This table covers 6 crystals with the cubic perovskite structure that contain oxygen. For each of them it gives the shear modulus, lattice parameter a, band gap and elastic constant C11. The values come from r2SCAN+rVV10 calculations run in the unnamed plane-wave code.

```
crystal	shear modulus (GPa)	a (Å)	band gap (eV)	C11 (GPa)
YAlO3	157.79	3.6733	3.39	419
CaTiO3	118.73	3.8435	2.33	383
SrTiO3	125.16	3.8970	2.27	364
BaTiO3	122.40	3.9825	2.19	327
PbTiO3	106.00	3.9240	1.90	332
AlInO3	106.15	3.6568	0.00	335
```

The table shows a tendency. A higher shear modulus usually comes with a larger band gap. Compare SrTiO3 with CaTiO3. SrTiO3 has the higher shear modulus of the two, 125.16 GPa against 118.73 GPa. Its band gap is still smaller, 2.27 eV against 2.33 eV. This pair is an exception.

Down the group, the shear modulus neither rises nor falls all the way: CaTiO3 118.73 GPa, SrTiO3 125.16 GPa, BaTiO3 122.40 GPa. No crystal in the table exceeds the shear modulus of YAlO3, which is 157.79 GPa. None falls below that of PbTiO3, which is 106.00 GPa. The shear modulus is almost equal for PbTiO3 and AlInO3, at 106.00 GPa and 106.15 GPa. The band gap is not. It is 1.90 eV for PbTiO3 and 0.00 eV for AlInO3.